Crystals that contain lanthanum compared by mean nearest-neighbour distance and minimum direct gap

Each row gives one of 9 crystals that contain lanthanum. The columns hold the mean nearest-neighbour distance and minimum direct gap, as calculated with PBE+D3(BJ) in VASP 6.6.1.

| crystal | structure | mean nearest-neighbour distance (Å) | minimum direct gap (eV) |
|---|---|---|---|
| La2HSe2I | Pmm2 | 2.691 | 0.6 |
| LaInTe3 | P3m1 | 2.941 | 0.7 |
| LaNbBr2N2 | Pmm2 | 2.367 | 0.9 |
| LiLaO2 | P4/mmm | 2.127 | 1.1 |
| LaAs | zinc blende | 2.916 | 1.4 |
| LaAgTeSe | R3m | 2.883 | 1.7 |
| LiLaBr4 | R-3m | 2.961 | 1.9 |
| LaIO | P4/nmm | 2.747 | 3.2 |
| La2Si3O9 | P6_3/m | 1.738 | 4.6 |

The mean nearest-neighbour distance ranges from 1.738 Å for La2Si3O9 to 2.961 Å for LiLaBr4. These data show no clear trend of minimum direct gap with mean nearest-neighbour distance.